The surface energy and work function of films that contain tin

Calculations with PBE in Quantum ESPRESSO give the surface energy and work function for each of the 10 films that contain tin in the table.

\begin{tabular}{lrrrr}
\hline
crystal & crystal structure & film & surface energy (J/m²) & work function (eV) \\
\hline
Ni3Sn(100) & Pmmn & 8.5 Å & 1.382 & 4.72 \\
CuAg2Sn(100) & Pmmn & 4.7 Å & 0.640 & 4.41 \\
CuSn(10-10) & NiAs type & 3.6 Å & 0.613 & 4.27 \\
In3Sn2(110) & C2/m & 4.6 Å & 0.392 & 4.22 \\
CdAg2Sn(010) & P2\_1/m & 9.6 Å & 0.448 & 4.20 \\
SiSn(100) & I-4m2 & 16.1 Å & 0.560 & 4.13 \\
TiCo2Sn(110) & Heusler & 4.3 Å & 1.512 & 4.11 \\
Ge3Sn4(001) & C2/m & 6.2 Å & 0.251 & 4.05 \\
NiAuSn8(010) & C222 & 17.5 Å & 0.331 & 4.04 \\
InAgSn(010) & Cm & 8.5 Å & 0.275 & 3.91 \\
\hline
\end{tabular}

Of the crystals in the table, Ni3Sn(100) has the largest work function (4.72 eV) and InAgSn(010) has the smallest work function (3.91 eV). The surface energy mostly follows the work function: crystals with a larger work function generally show a higher surface energy. An exception can be seen in CuSn(10-10) and TiCo2Sn(110). With a work function of 4.27 eV against 4.11 eV, CuSn(10-10) has the larger work function, and still its surface energy is lower: 0.613 J/m² against 1.512 J/m² for TiCo2Sn(110). In3Sn2(110) and SiSn(100) also go against the tendency. The work function of In3Sn2(110) is larger, 4.22 eV compared with 4.13 eV, but its surface energy is lower, with 0.392 J/m² against 0.560 J/m² for SiSn(100). Compare SiSn(100) and TiCo2Sn(110). With a work function of 4.13 eV and 4.11 eV, they are almost alike in this respect, yet the surface energy is 0.560 J/m² for SiSn(100) and 1.512 J/m² for TiCo2Sn(110).